**Lanthanum-doped crystals: density of states near the Fermi level and substitution energy**

Calculations with PBEsol in the unnamed code gave the density of states near the Fermi level and substitution energy listed here. The table holds 14 lanthanum-doped crystals.

| crystal | crystal structure | defect | DOS within 0.4 eV of the Fermi level (states/eV per atom) | substitution energy (eV) |
|---|---|---|---|---|
| TaIrO4 | Pmn2_1 | La-doped, cell of 24 atoms | 0.3 | -1.8 |
| TaWS4 | – | La-doped, sheet, cell of 36 atoms | 0.4 | 1.6 |
| GdO | zinc blende | La-doped, cell of 32 atoms | 1.8 | 0.2 |
| YB4 | P4/mbm | La-doped, cell of 40 atoms | 0.1 | 0.3 |
| WN | WC type | La-doped, cell of 36 atoms | 0.4 | 0.0 |
| ThSbTe | P4/nmm | La-doped, cell of 24 atoms | 0.5 | -1.0 |
| ThTiB4 | Cmmm | La-doped, cell of 24 atoms | 0.4 | 1.0 |
| YNi | Pnma | La-doped, cell of 32 atoms | 0.7 | 0.3 |
| ThWB4 | Cmmm | La-doped, cell of 24 atoms | 0.3 | 0.5 |
| YP | rock salt | La-doped, cell of 32 atoms | 0.1 | 0.5 |
| Ac2ZnPb | Heusler | La-doped, cell of 32 atoms | 0.9 | -0.1 |
| YSi2 | I4_1/amd | La-doped, cell of 30 atoms | 0.4 | -0.2 |
| ThTc2Si2 | I4/mmm | La-doped, +1.6% biaxial strain in the (001) plane, cell of 25 atoms | 0.9 | 0.5 |
| AcN | wurtzite | La-doped, cell of 36 atoms | 0.1 | -0.4 |

The substitution energy ranges from -1.8 eV for La-doped TaIrO4 to 1.6 eV for La-doped TaWS4. Sorting by substitution energy gives no clear order in density of states near the Fermi level. The two look unrelated in this set. Split the table in two. The 3 crystals that contain tungsten have a mean substitution energy of 0.7 eV. The rest have a mean of -0.1 eV.